The calculations used MACE-MPA-0 in MACE and cover 17 point defects in crystals that contain phosphorus. For each, the table gives the change in volume per atom and distance to the site's neighbours.

```json
[
  {"crystal": "Ca2P", "crystal structure": "R-3m", "defect": "14.3% O, −1% biaxial strain in the (0001) plane", "change in volume (%)": -3.191, "mean distance to neighbours (Å)": 2.559},
  {"crystal": "Ga2AsP", "crystal structure": "R3m", "defect": "25% Si", "change in volume (%)": -1.877, "mean distance to neighbours (Å)": 2.383},
  {"crystal": "Al2AsP", "crystal structure": "P-4m2", "defect": "S-doped, cell of 32 atoms", "change in volume (%)": -1.325, "mean distance to neighbours (Å)": 2.465},
  {"crystal": "Al2PN", "crystal structure": "R3m", "defect": "Mg-doped, cell of 28 atoms", "change in volume (%)": -0.248, "mean distance to neighbours (Å)": 2.042},
  {"crystal": "GaIn3P4", "crystal structure": "Amm2", "defect": "Cd-doped, cell of 32 atoms", "change in volume (%)": -0.159, "mean distance to neighbours (Å)": 2.570},
  {"crystal": "Li3P", "crystal structure": "P6_3/mmc", "defect": "Se-doped, cell of 24 atoms", "change in volume (%)": 0.191, "mean distance to neighbours (Å)": 2.708},
  {"crystal": "BaCd2P2", "crystal structure": "P-3m1", "defect": "S-doped, cell of 30 atoms", "change in volume (%)": 0.255, "mean distance to neighbours (Å)": 2.845},
  {"crystal": "AlIn4P5", "crystal structure": "R3m", "defect": "As-doped, cell of 30 atoms", "change in volume (%)": 0.611, "mean distance to neighbours (Å)": 2.645},
  {"crystal": "BP", "crystal structure": "zinc blende", "defect": "Ge-doped, cell of 54 atoms", "change in volume (%)": 0.740, "mean distance to neighbours (Å)": 2.033},
  {"crystal": "Cu4SnP10", "crystal structure": "R3m", "defect": "Se-doped, cell of 30 atoms", "change in volume (%)": 0.942, "mean distance to neighbours (Å)": 2.414},
  {"crystal": "In3AsP2", "crystal structure": "Pmm2", "defect": "Se-doped, cell of 24 atoms", "change in volume (%)": 1.048, "mean distance to neighbours (Å)": 2.779},
  {"crystal": "In2AsP", "crystal structure": "P-4m2", "defect": "12.5% Sn", "change in volume (%)": 1.279, "mean distance to neighbours (Å)": 2.762},
  {"crystal": "Al3AsP2", "crystal structure": "C222", "defect": "25% Se", "change in volume (%)": 1.360, "mean distance to neighbours (Å)": 2.530},
  {"crystal": "Na3AlP2", "crystal structure": "Ibam", "defect": "As-doped, cell of 24 atoms", "change in volume (%)": 1.367, "mean distance to neighbours (Å)": 2.529},
  {"crystal": "Al7Sb2P5", "crystal structure": "R3m", "defect": "Pb-doped, cell of 42 atoms", "change in volume (%)": 2.086, "mean distance to neighbours (Å)": 2.726},
  {"crystal": "Ga3SbAsP", "crystal structure": "Imm2", "defect": "16.7% Pb", "change in volume (%)": 6.760, "mean distance to neighbours (Å)": 2.809},
  {"crystal": "B2PN", "crystal structure": "Cm", "defect": "5.56% Zn", "change in volume (%)": 10.301, "mean distance to neighbours (Å)": 2.026}
]
```

The largest change in volume per atom in the table belongs to B2PN with 5.56% Zn, at 10.301 %, and the smallest change in volume per atom to Ca2P with 14.3% O, at -3.191 %. The change in volume per atom does not follow the distance to the site's neighbours in any clear way here.